**Crystals that contain gallium and their band gaps**

Here you find calculated band gaps for 9 crystals that contain gallium. The method is PBE, and the program is FLEUR. Structure relaxation was a separate step. It used another method, LDA. The mean atomic mass is taken from the formula. It is not a result of the calculations.

```
crystal	structure	band gap (eV)	mean atomic mass (u)
Ga3InN4	Pm-3m	0.00	48
MnGaPt	P6_3/mmc	0.00	107
LaGa3Cu	I-4m2	0.00	82
Ga5PbP4	R3m	0.00	68
Ga4SbP3	Amm2	0.21	62
AlGa2As3	P3m1	0.95	65
GaAlN2	P-6m2	2.19	31
LuGaO3	R3c	3.80	59
La2AlGaO6	C2/m	3.97	47
```

Compare the band gap and mean atomic mass columns. Mostly, where the band gap is larger, the mean atomic mass is lower. The trend is not strict. For AlGa2As3 the band gap is 0.95 eV, for Ga3InN4 it is 0.00 eV. So AlGa2As3 has the larger band gap. But the mean atomic mass of AlGa2As3 (65 u) is higher than that of Ga3InN4 (48 u). Split the table into two groups. The 3 crystals that contain aluminium have a mean band gap of 2.37 eV. The rest have a mean of 0.67 eV.